LDA calculations in GPAW gave the minimum direct gaps listed here for 10 crystals of space group P4mm that contain oxygen. Relaxation of the structures was done earlier with r2SCAN+D3(BJ), not with the method used here. The mean atomic mass column is derived from the formula, not computed.

| crystal | mean atomic mass (u) | minimum direct gap (eV) |
|---|---|---|
| MgZrO3 | 33 | 2.546 |
| MgSn5O6 | 59 | 1.361 |
| MgSnO3 | 38 | 1.375 |
| MgTiO3 | 24 | 3.111 |
| MgSnO2 | 44 | 1.907 |
| ZnSnO2 | 54 | 1.839 |
| MgSn3O4 | 56 | 1.686 |
| CdSnO2 | 66 | 0.913 |
| MgHfO3 | 50 | 2.310 |
| MgGeO3 | 29 | 2.569 |

The largest minimum direct gap belongs to MgTiO3 at 3.111 eV, the smallest minimum direct gap to CdSnO2 at 0.913 eV. Crystals with a larger minimum direct gap mostly have a lower mean atomic mass. ZnSnO2 goes against this: its minimum direct gap is larger than that of MgSnO3 (1.839 eV against 1.375 eV), yet its mean atomic mass is higher (54 u against 38 u).